The values of Fermi velocity and volume per atom below were calculated, not measured. They cover 17 crystals of the Cu3Au type and were obtained with WC in GPAW 26.7.0.

| crystal | mean Fermi velocity (×10⁵ m/s) | volume per atom (Å³) |
|---|---|---|
| Fe3Ge | 2.402 | 11.680 |
| Ni3Au | 2.212 | 12.253 |
| Fe3Ni | 2.590 | 10.700 |
| Ag3Pt | 8.153 | 16.244 |
| MnAg3 | 5.201 | 16.433 |
| Ni3Pt | 2.571 | 11.769 |
| MnCu3 | 3.210 | 12.146 |
| MnAu3 | 5.798 | 16.855 |
| TiIr3 | 4.811 | 14.168 |
| MnPt3 | 3.827 | 14.681 |
| MnPd3 | 3.089 | 14.454 |
| Cu3Pd | 6.248 | 12.340 |
| Ni3Pd | 2.628 | 11.633 |
| ZrHg3 | 3.791 | 21.011 |
| ZnAu3 | 9.836 | 16.574 |
| MgAu3 | 10.482 | 17.240 |
| NbZn3 | 5.546 | 14.613 |

ZrHg3 has the largest volume per atom in the table, at 21.011 Å³. Fe3Ni has the smallest, at 10.700 Å³. On the whole, the Fermi velocity follows the volume per atom upward. ZrHg3 and Cu3Pd go against the tendency. The volume per atom is larger for ZrHg3, at 21.011 Å³ against 12.340 Å³. Its Fermi velocity is still lower, at 3.791 ×10⁵ m/s against 6.248 ×10⁵ m/s.